The table below gives the maximum zone-centre phonon frequency without LO shift and bulk modulus of 11 crystals that contain ruthenium. All values come from MACE-MPA-0 calculations carried out in MACE 0.3.16.

```
crystal,structure,"max. phonon at Γ, no LO shift (cm⁻¹)",bulk modulus (GPa)
La3Al2RuO9,P4/mmm,756,204
TaRuO4,Cmmm,641,200
Ru2SiGe,P2_1,409,166
PtRuSiGe,Pmc2_1,365,162
TiRuSi4,R-3m,355,108
TiAlNiRu,P4mm,347,183
EuGaRu2As,I4mm,260,94
Co8RhRu,P3m1,250,209
PdRuGe2,P2_1,238,124
ZrNbRu2,P4/mmm,232,177
Co2RhRu,P4/mmm,221,232
```

Across the table, the maximum zone-centre phonon frequency without LO shift and the bulk modulus vary without a recognizable pattern.